Calculated quasiparticle mass enhancement and maximum lasting d-shell moment for crystals that contain nickel

This report covers 8 crystals that contain nickel. Their quasiparticle mass enhancement and maximum lasting d-shell moment were obtained from PBEsol+DMFT calculations carried out with w2dynamics. We did not relax the structures with the same method. They had been relaxed with r2SCAN before these calculations. DMFT describes the paramagnet at 600 K.

```
crystal              mass enhancement  max. lasting moment of a d shell (μB)
NiPt3 (Cu3Au type)                1.7                                  0.484
NiRh2 (Immm)                      1.5                                  0.212
NiSiGe (P4/mmm)                   1.1                                  0.049
Ga4NiIr3 (Im-3m)                  1.1                                  0.103
CrNi4 (I4/m)                      1.8                                  0.881
Ni4AgSn2Sb (I4/mmm)               1.2                                  0.063
In3Ni2 (P-3m1)                    1.2                                  0.033
Al2Ni (I4_1/amd)                  1.1                                  0.035
```

Most crystals with a larger maximum lasting d-shell moment also show a larger quasiparticle mass enhancement, but this holds as a tendency rather than a rule. Compare Ga4NiIr3 with In3Ni2. Although Ga4NiIr3 has a larger maximum lasting d-shell moment (0.103 μB versus 0.033 μB), its quasiparticle mass enhancement is smaller (1.1 versus 1.2).